Films that contain sulfur, ionisation energy and surface energy

The table below holds the ionisation energy and surface energy for 15 films that contain sulfur. All values are computed with r2SCAN in the unnamed plane-wave code.

```
crystal            crystal structure    film  ionisation energy (eV)  surface energy (J/m²)
SnPb4Te2S3(010)                 I4mm  12.5 Å                     3.9                  0.074
SrSO3(010)                    P2_1/m   7.9 Å                     5.9                  0.670
PtS2(111)                       Pa-3  10.1 Å                     6.2                  0.385
CdHgTeS(11-20)                   R3m   4.5 Å                     5.7                  0.158
Na2In3AgS6(010)                 C2/m   5.7 Å                     4.4                  0.646
Ag2S(100)                   P4_32_12   8.9 Å                     5.7                  0.342
MgNb2S4(001)                    Pnnm   6.7 Å                     4.2                  1.537
Sc2TeS2(010)                    Immm  10.1 Å                     5.7                  0.401
CdHg2Se2S(100)                Cmc2_1  19.2 Å                     5.8                  0.167
ZnHgS2(10-10)                 P6_3mc   6.8 Å                     5.7                  0.332
ScTlS2(11-20)               P6_3/mmc   3.7 Å                     6.0                  0.432
KAgSb2S4(100)                     C2  13.6 Å                     5.0                  0.126
Mg2Hg2SeS3(11-20)                R3m   6.3 Å                     6.1                  0.441
In2S3(10-10)                    R-3c   7.6 Å                     6.6                  0.332
ZnS(110)                 zinc blende   3.9 Å                     6.3                  0.443
```

I could not find a clear link between the ionisation energy and the surface energy in these data.